**Computed outward shift of the neighbours, maximum shift of a host atom and maximum gap near the Fermi level of selected point defects in crystals that contain germanium**

The table below lists the outward shift of the neighbours, maximum shift of a host atom and maximum gap near the Fermi level of 8 point defects in crystals that contain germanium. All values were calculated with GFN1-xTB in tblite 0.8.0.

| crystal | crystal structure | defect | mean outward shift of neighbours (Å) | max. shift of a host atom (Å) | max. gap near the Fermi level (eV) |
|---|---|---|---|---|---|
| Si2Ge | Cm | Si-on-Ge antisite (site 3 of 4), cell of 36 atoms | −0.052 | 0.065 | 0.3 |
| SiGe3 | Cm | Si-on-Ge antisite (site 8 of 9), cell of 36 atoms | −0.027 | 0.028 | 0.3 |
| GeSiC2 | P3m1 | C-on-Si antisite (site 2 of 2), cell of 32 atoms | −0.249 | 0.281 | 1.8 |
| SiGe | Pmc2_1 | Ge-on-Si antisite (next to 3 Ge and 1 Si), cell of 24 atoms | 0.033 | 0.039 | 0.3 |
| Si7Ge5 | P3m1 | Ge-on-Si antisite (site 4 of 7), cell of 48 atoms | 0.050 | 0.055 | 0.3 |
| Si4GeC5 | I-4m2 | Si-on-Ge antisite, cell of 50 atoms | −0.075 | 0.075 | 2.0 |
| HfSi4GeN8 | Pm | N vacancy (site 8 of 8), cell of 41 atoms | −0.222 | 0.222 | 1.6 |
| Si2GeN4 | R3m | Si-on-Ge antisite (6-fold site), cell of 28 atoms | −0.108 | 0.116 | 2.9 |

The maximum gap near the Fermi level and the maximum shift of a host atom tend to go together in this table: a larger maximum gap near the Fermi level usually comes with a larger maximum shift of a host atom. The trend does not hold for the Si-on-Ge antisite in Si4GeC5 and the N vacancy in HfSi4GeN8. The maximum gap near the Fermi level is 2.0 eV for the Si-on-Ge antisite in Si4GeC5 and 1.6 eV for the N vacancy in HfSi4GeN8, while the maximum shift of a host atom is 0.075 Å and 0.222 Å respectively, so the maximum shift of a host atom of the Si-on-Ge antisite in Si4GeC5 is smaller.